Maximum zone-centre phonon frequency without LO shift and elastic constant C12 of crystals that contain molybdenum

The table below lists the maximum zone-centre phonon frequency without LO shift and elastic constant C12 of 14 crystals that contain molybdenum, which I calculated with PET-OMat-S in UPET. Unlike the calculated columns, the mean atomic mass needs nothing beyond the formula.

```
crystal,mean atomic mass (u),"max. phonon at Γ, no LO shift (cm⁻¹)",C12 (GPa)
TaMoB4 (P-6m2),53,896.1,112.51
Pt2IrMo3Si3 (P3m1),106,344.4,181.82
Nb2W2Mo3 (R3m),120,213.4,186.26
KLiMoN2 (P-4m2),34,652.2,112.57
TiTa2Co8Mo (P3m1),81,367.9,129.09
NiCuMo (P3m1),73,253.4,201.69
ZrTiIrMo (F-43m),107,238.2,126.46
WMoPb2O8 (I-4),69,853.9,60.77
CoNiMo2Si2 (R-3m),61,288.8,176.90
Co2Mo (cubic Laves),71,394.0,117.20
TiMoSe2 (P-3m1),75,238.8,72.19
TaMoN2 (P6_3/mmc),76,654.7,218.17
ZrMn2Ru4Mo (R-3m),88,225.3,159.69
TaNbMo2 (Heusler),116,241.2,154.27
```

Maximum zone-centre phonon frequency without LO shift and mean atomic mass broadly move in opposite directions. Most crystals with a higher maximum zone-centre phonon frequency without LO shift have a lower mean atomic mass. One exception is TaMoN2: its maximum zone-centre phonon frequency without LO shift is higher than that of CoNiMo2Si2 (654.7 cm⁻¹ against 288.8 cm⁻¹), yet its mean atomic mass is higher (76 u against 61 u). The same happens with Pt2IrMo3Si3 and TiMoSe2. Although Pt2IrMo3Si3 has the higher maximum zone-centre phonon frequency without LO shift (344.4 cm⁻¹ versus 238.8 cm⁻¹), its mean atomic mass is higher: 106 u against 75 u for TiMoSe2. KLiMoN2 and TaMoN2 have nearly the same maximum zone-centre phonon frequency without LO shift (652.2 cm⁻¹ and 654.7 cm⁻¹) but clearly different mean atomic masses (34 u and 76 u).